Debye temperature, volume per atom and shear modulus, calculated with EAM in LAMMPS 22 Jul 2025, for 11 crystals that contain nickel. Values are below.

\begin{tabular}{lrrrr}
\hline
crystal & structure & elastic Debye temperature (K) & volume per atom (Å³) & shear modulus (GPa) \\
\hline
Ni2Cu3Au3 & P2/m & 211 & 13.612 & 30.85 \\
NiCu2Ag & P4/mmm & 227 & 13.327 & 23.34 \\
Co2NiAg & P4mm & 321 & 12.847 & 46.32 \\
CoNiPt2 & I-4m2 & 273 & 12.766 & 59.64 \\
CoNiPd & P-6m2 & 318 & 12.577 & 47.93 \\
AlNi6Pt & P4/mmm & 352 & 11.731 & 58.33 \\
FeCo2Ni4Pd & P-4m2 & 382 & 11.612 & 61.84 \\
Fe4Ni3Pt & P4/mmm & 314 & 11.487 & 48.17 \\
NiCu & P4/mmm & 426 & 11.342 & 74.54 \\
Fe3Ni4Pt & I4/mmm & 340 & 11.233 & 57.13 \\
FeCo2Ni & R-3m & 385 & 11.150 & 57.09 \\
\hline
\end{tabular}

Shear modulus runs from 23.34 GPa for NiCu2Ag up to 74.54 GPa for NiCu. Crystals with a higher shear modulus mostly have a higher Debye temperature too. Not without exceptions. CoNiPt2 is an exception with respect to Co2NiAg. Its shear modulus is higher (59.64 GPa against 46.32 GPa), but its Debye temperature is lower (273 K against 321 K). AlNi6Pt also goes against the trend when compared with FeCo2Ni. Its shear modulus is higher (58.33 GPa vs. 57.09 GPa). Yet its Debye temperature is lower (352 K vs. 385 K).